This table holds 12 point defects in crystals that contain oxygen. Each row gives the change in volume per atom and distance to the site's neighbours, calculated with PET-OMat-S in UPET 0.3.1.

| crystal | crystal structure | defect | change in volume (%) | mean distance to neighbours (Å) |
|---|---|---|---|---|
| MgCO3 | R-3c | 25% B | 1.399 | 1.371 |
| MoO3 | ReO3 type | Nb-doped, cell of 32 atoms | 1.478 | 1.975 |
| SnSiO4 | Cmmm | 25% F, +0.8% biaxial strain in the (001) plane | 1.995 | 1.679 |
| Ga2O3 | R-3c | Si-doped, cell of 40 atoms | −1.304 | 1.849 |
| GdGa3O6 | Cm | 16.7% N | 1.565 | 1.939 |
| NaLi7O4 | P-43m | Co-doped, cell of 48 atoms | −1.044 | 2.248 |
| SiO2 | P4_12_12 | 12.5% B | −4.498 | 1.460 |
| WMoO6 | Amm2 | V-doped, cell of 32 atoms | −0.874 | 1.799 |
| Si3GeO8 | C2/m | 6.25% N | 0.795 | 1.845 |
| ZnCdO2 | P3m1 | Fe-doped, cell of 36 atoms | 0.345 | 2.068 |
| SnO2 | P3_121 | 16.7% Ga | −14.222 | 1.887 |
| MgGeO3 | R-3 | Ga-doped, cell of 40 atoms | −0.734 | 2.066 |

SnO2 with 16.7% Ga shows the smallest change in volume per atom, −14.222 %. SnSiO4 with 25% F shows the largest, 1.995 %. The change in volume per atom neither rises nor falls in any clear way with the distance to the site's neighbours here.